Calculated values (SevenNet-l3i5, SevenNet) of the density, longitudinal speed of sound and shear modulus for 9 crystals of space group C2/m follow.

\begin{tabular}{lrrr}
\hline
crystal & density (g/cm³) & longitudinal speed of sound (km/s) & shear modulus (GPa) \\
\hline
Co4Ir & 12.17 & 5.3 & 105 \\
Hf4SiGeN8 & 9.15 & 5.7 & 71 \\
Hg4SeS3 & 9.04 & 3.1 & 15 \\
LaGaAu2O4 & 8.58 & 4.0 & 26 \\
ZrTi2TaN4 & 8.37 & 7.1 & 111 \\
LaScAu2O4 & 7.86 & 4.2 & 25 \\
Lu2Pb2O7 & 7.79 & 3.8 & 19 \\
Ba3CdFe2O6 & 6.00 & 4.8 & 44 \\
NaCuO2 & 4.07 & 5.0 & 28 \\
\hline
\end{tabular}

The highest longitudinal speed of sound in the table belongs to ZrTi2TaN4 (7.1 km/s), the lowest to Hg4SeS3 (3.1 km/s). The tendency is clear but not strict: a higher shear modulus usually means a higher longitudinal speed of sound. Compare Co4Ir with Hf4SiGeN8: shear modulus 105 GPa against 71 GPa, longitudinal speed of sound 5.3 km/s against 5.7 km/s. The shear modulus of Co4Ir is higher, yet its longitudinal speed of sound is lower.

Whether each of these crystals can be made is not shown by such calculations. Some of them exist only on paper.